## Crystals of space group R3m that contain platinum: density and elastic constant C12

The table covers 8 crystals of space group R3m that contain platinum. Its columns give the density and elastic constant C12, as calculated with EAM in LAMMPS.

| crystal | density (g/cm³) | C12 (GPa) |
|---|---|---|
| CoCuPt2 | 16.09 | 163.37 |
| Ni2Pd2Pt3 | 15.56 | 174.26 |
| CoCu2Pt2 | 15.21 | 153.33 |
| Co3Cu2Pt3 | 14.41 | 149.25 |
| Cu2AgPt | 12.89 | 124.42 |
| Co2Ni2Pt | 12.13 | 140.29 |
| Ni2Cu4Pt | 11.32 | 106.48 |
| Fe2Co2Ni2PdPt | 11.11 | 130.29 |

Most crystals with a higher density also show a higher elastic constant C12. Compare CoCuPt2 and Ni2Pd2Pt3. The density is 16.09 g/cm³ for CoCuPt2 and 15.56 g/cm³ for Ni2Pd2Pt3. The elastic constant C12 is 163.37 GPa for CoCuPt2 and 174.26 GPa for Ni2Pd2Pt3. So CoCuPt2 has the higher density but the lower elastic constant C12. The lowest elastic constant C12 is found for Ni2Cu4Pt, with 106.48 GPa. The highest is found for Ni2Pd2Pt3, with 174.26 GPa.